# Calculated density, formation energy and volume per atom of crystals of three elements

Below are the density, formation energy and volume per atom of 15 crystals of three elements. These were computed, not measured. We used PBEsol as run in GPAW 26.7.0. The mean atomic mass in the table followed directly from each formula.

| crystal | structure | density (g/cm³) | formation energy (eV/atom) | mean atomic mass (u) | volume per atom (Å³) |
|---|---|---|---|---|---|
| Y2TeO6 | R-3 | 4.4 | −2.54 | 44.6 | 16.99 |
| HfGe3O8 | Cm | 6.1 | −2.04 | 43.7 | 11.86 |
| Zr4Si3Ge5 | Cm | 6.5 | −0.72 | 67.7 | 17.19 |
| ZrVSe4 | P4/mmm | 6.0 | −0.70 | 76.3 | 21.14 |
| TiTaSi2 | P-6m2 | 7.8 | −0.45 | 71.2 | 15.16 |
| LaRu4Sb12 | Im-3 | 8.4 | −0.38 | 117.9 | 23.28 |
| NaGaTe2 | P4/mmm | 5.6 | −0.30 | 87.0 | 25.76 |
| Cd4Te3Se | P4/mmm | 7.4 | −0.29 | 113.9 | 25.71 |
| Co2PtGe6 | Immm | 8.8 | −0.27 | 83.2 | 15.69 |
| NbAl10W | P321 | 4.8 | −0.19 | 45.5 | 15.61 |
| GeSnTe2 | C2/m | 6.6 | −0.18 | 111.6 | 28.17 |
| Ga6CoCu | P-6m2 | 7.3 | −0.04 | 67.6 | 15.36 |
| Fe9Pd2Pt | P4/mmm | 10.1 | 0.05 | 75.9 | 12.51 |
| VAlC2 | P3m1 | 4.0 | 0.19 | 25.5 | 10.48 |
| Ge9Sn2C | Cm | 5.6 | 0.20 | 75.3 | 22.27 |

Of all the crystals, Ge9Sn2C reached the highest formation energy: 0.20 eV/atom. Y2TeO6 had the lowest formation energy: −2.54 eV/atom. No clear pattern connected formation energy with volume per atom among these crystals.